Using AM05 within SIESTA, we calculated the ionisation energy and minimum direct gap of 15 films that contain indium. The results are collected in the table. The crystal structures entering these calculations had been optimized with PBE.

<table>
<tr><th>crystal</th><th>crystal structure</th><th>film</th><th>ionisation energy (eV)</th><th>minimum direct gap (eV)</th></tr>
<tr><td>GaInP2(11-20)</td><td>P3m1</td><td>4.0 Å</td><td>5.47</td><td>2.04</td></tr>
<tr><td>AlGa2InAs4(11-20)</td><td>R3m</td><td>4.1 Å</td><td>5.20</td><td>1.89</td></tr>
<tr><td>Ga2InSbAs2(11-20)</td><td>P3m1</td><td>4.3 Å</td><td>5.01</td><td>1.67</td></tr>
<tr><td>AlInAs2(11-20)</td><td>R3m</td><td>8.4 Å</td><td>5.08</td><td>1.35</td></tr>
<tr><td>Al2InSb3(11-20)</td><td>P3m1</td><td>9.0 Å</td><td>4.62</td><td>1.22</td></tr>
<tr><td>Sc2AlIn2N5(010)</td><td>Imm2</td><td>6.8 Å</td><td>3.96</td><td>1.21</td></tr>
<tr><td>InCuSe2(110)</td><td>I-42d</td><td>6.2 Å</td><td>5.11</td><td>1.10</td></tr>
<tr><td>In3As2P(11-20)</td><td>P3m1</td><td>8.6 Å</td><td>4.93</td><td>1.05</td></tr>
<tr><td>Al2GaInN4(11-20)</td><td>P3m1</td><td>4.9 Å</td><td>5.16</td><td>1.04</td></tr>
<tr><td>In5AsP4(11-20)</td><td>R3m</td><td>6.4 Å</td><td>5.02</td><td>0.88</td></tr>
<tr><td>GaInSb2(11-20)</td><td>R3m</td><td>9.1 Å</td><td>4.45</td><td>0.85</td></tr>
<tr><td>GaInAsP(010)</td><td>Pmc2_1</td><td>14.3 Å</td><td>4.74</td><td>0.84</td></tr>
<tr><td>In5AsN4(100)</td><td>Imm2</td><td>7.3 Å</td><td>4.83</td><td>0.71</td></tr>
<tr><td>Y3Sc2InN6(010)</td><td>–</td><td>7 Å, Y at the surface</td><td>3.00</td><td>0.67</td></tr>
<tr><td>La2YSc2InN6(010)</td><td>–</td><td>7 Å, La at the surface</td><td>1.55</td><td>0.32</td></tr>
</table>

Crystals with a larger minimum direct gap tend to have a higher ionisation energy. This tendency is not without exceptions. Although Al2InSb3(11-20) has the larger minimum direct gap (1.22 eV against 0.88 eV for In5AsP4(11-20)), its ionisation energy of 4.62 eV is lower than that of In5AsP4(11-20), 5.02 eV. A comparable exception arises for Ga2InSbAs2(11-20) and Al2GaInN4(11-20). The larger minimum direct gap belongs to Ga2InSbAs2(11-20) (1.67 eV, compared with 1.04 eV for Al2GaInN4(11-20)), but the ionisation energy of Ga2InSbAs2(11-20), 5.01 eV, is lower than that of Al2GaInN4(11-20), 5.16 eV. Averaged over the 5 crystals that contain nitrogen, the minimum direct gap is 0.79 eV. The other crystals average 1.29 eV. Of all entries, GaInP2(11-20) shows the largest minimum direct gap, 2.04 eV, whereas the minimum direct gap of La2YSc2InN6(010), 0.32 eV, is the smallest.